Below are 9 zirconium-doped crystals with their maximum gap near the Fermi level and maximum atomic spin moment. All values were calculated with PBE in CP2K 2026.2.

\begin{tabular}{lrrrr}
\hline
crystal & crystal structure & defect & max. gap near the Fermi level (eV) & max. spin moment of an atom (μB) \\
\hline
NaScAg2As2 & P-62m & Zr-doped, cell of 36 atoms & 0.20 & 0.470 \\
K2TaNbO6 & Pmm2 & Zr-doped, cell of 40 atoms & 1.88 & 0.076 \\
Al2O3 & C2/m & Zr-doped, cell of 30 atoms & 3.55 & 0.919 \\
LaTaO4 & P2\_1/c & Zr-doped, cell of 24 atoms & 3.68 & 0.112 \\
LaYTa2O8 & C2 & Zr-doped, cell of 48 atoms & 3.75 & 0.674 \\
LuYAl2O6 & Imm2 & Zr-doped, cell of 40 atoms & 3.86 & 0.920 \\
YTaO4 & P2/c & Zr-doped, cell of 24 atoms & 3.94 & 0.241 \\
LuTaO4 & P2/c & Zr-doped, cell of 24 atoms & 4.25 & 0.168 \\
ScAl3O6 & R3 & Zr-doped, cell of 40 atoms & 4.97 & 0.742 \\
\hline
\end{tabular}

The maximum gap near the Fermi level ranges from 0.20 eV for Zr-doped NaScAg2As2 up to 4.97 eV for Zr-doped ScAl3O6. I can't see any clear relation between maximum gap near the Fermi level and maximum atomic spin moment in this table. With a maximum gap near the Fermi level of 3.68 eV, Zr-doped LaTaO4 is very close to Zr-doped LaYTa2O8 at 3.75 eV. Their maximum atomic spin moment is another matter, at 0.112 μB and 0.674 μB respectively.